**Crystals that contain aluminium: effective electron mass and effective hole mass**

Quantum ESPRESSO calculations at the BLYP level gave the effective electron mass and effective hole mass of the 9 crystals that contain aluminium listed here. All calculations use structures relaxed earlier with PBEsol. Mean atomic masses are taken from the formula and were not calculated.

| crystal | electron mass (mₑ) | hole mass (mₑ) | mean atomic mass (u) |
|---|---|---|---|
| Al3In3SbAs4P (Cm) | 0.074 | 0.18 | 73.2 |
| Al4SbAs3 (Cm) | 0.121 | 0.23 | 56.8 |
| Al6SbAs4P (Cm) | 0.177 | 0.31 | 51.2 |
| ScAl2In3N6 (Cm) | 0.218 | 1.21 | 44.0 |
| Al2GaInN4 (P3m1) | 0.219 | 0.70 | 36.8 |
| Al2Ga3InN6 (P3m1) | 0.219 | 0.75 | 38.5 |
| Y3Al2InN6 (P3m1) | 0.276 | 0.84 | 43.3 |
| ScAl2BiO6 (I-42m) | 0.332 | 1.13 | 40.4 |
| Sc3Al2InN6 (P3m1) | 0.371 | 0.92 | 32.3 |

Crystals with a larger effective electron mass mostly have a lower mean atomic mass. Compare ScAl2BiO6 and Al2GaInN4: the effective electron mass is 0.332 mₑ against 0.219 mₑ, the mean atomic mass 40.4 u against 36.8 u, so ScAl2BiO6 combines a larger effective electron mass with a mean atomic mass that is higher. Sc3Al2InN6 has the largest effective electron mass in the table (0.371 mₑ), and Al3In3SbAs4P has the smallest (0.074 mₑ). The 3 crystals that contain antimony have a mean effective electron mass of 0.124 mₑ, the others one of 0.273 mₑ.

Calculations of this kind do not show whether all of these crystals can be made, and some exist only on paper.